### Density and mean nearest-neighbour distance of crystals that contain oxygen

What follows are the calculated density and mean nearest-neighbour distance of 14 crystals that contain oxygen. The method was MACE-MPA-0, and the program was MACE. No calculation was needed for the mean atomic mass. The chemical formula fixes it.

```
crystal,mean atomic mass (u),density (g/cm³),mean nearest-neighbour distance (Å)
Ba2ZrPbO6 (I4/m),67,7.008,2.270
RhO2 (rutile),45,6.835,1.980
Rb2Al2As2O7 (Imm2),37,3.334,1.965
NaLaZr2O6 (Cmmm),44,5.246,2.199
CaZrAl2O6 (Imm2),28,4.546,1.956
NaO (P-62m),19,2.435,1.973
KScTi2O6 (Pmm2),28,3.513,1.966
Cd4Sb2O (I4/mmm),101,7.330,2.514
Ba3Zr2SnO9 (Cmmm),57,6.258,2.279
LaInO3 (R-3c),60,6.954,2.207
BaHf2PbO6 (I4mm),80,8.968,2.207
CaLa2MoO6 (R-3),51,5.810,2.152
Rb4SiO4 (P-1),48,3.831,2.160
Zn2SO (P3m1),45,4.657,2.089
```

The mean atomic mass and the mean nearest-neighbour distance mostly move together. A higher mean atomic mass usually comes with a larger mean nearest-neighbour distance. BaHf2PbO6 and Ba3Zr2SnO9 go against this tendency. BaHf2PbO6 has the higher mean atomic mass, 80 u against 57 u. Yet its mean nearest-neighbour distance is smaller, 2.207 Å against 2.279 Å.

Rb2Al2As2O7 and NaO also go against the trend. Rb2Al2As2O7 has the higher mean atomic mass, at 37 u against 19 u. Yet its mean nearest-neighbour distance of 1.965 Å is smaller than the 1.973 Å of NaO. The mean nearest-neighbour distance spans a range from 1.956 Å for CaZrAl2O6 to 2.514 Å for Cd4Sb2O.